**Calculated minimum direct gaps of crystals of space group P4_2/nmc**

This table lists the minimum direct gaps of 9 crystals of space group P4_2/nmc, which I calculated with HSE06 in VASP. All structures come from an earlier relaxation with r2SCAN, and I used them as they were. The mean atomic mass is not a result of the calculations. It follows directly from each formula.

| crystal | mean atomic mass (u) | minimum direct gap (eV) |
|---|---|---|
| TiSe2 | 69 | 0.53 |
| Zn3As2 | 69 | 0.60 |
| TiS2 | 37 | 0.84 |
| ZrSe2 | 83 | 1.26 |
| ZrS2 | 52 | 1.74 |
| Mg3As2 | 45 | 1.93 |
| TiO2 | 27 | 4.10 |
| ZrO2 | 41 | 5.82 |
| HfO2 | 70 | 6.41 |

- The mean atomic mass and the minimum direct gap do not follow each other in any clear way here.
- For the 3 crystals that contain oxygen, the minimum direct gap averages 5.44 eV, against 1.15 eV for the remaining ones.
- With mean atomic mass values of 69 u and 70 u, Zn3As2 and HfO2 are almost alike in this respect. Their minimum direct gap values, 0.60 eV and 6.41 eV, are not.
- Of all the crystals here, HfO2 has the largest minimum direct gap (6.41 eV) and TiSe2 the smallest minimum direct gap (0.53 eV).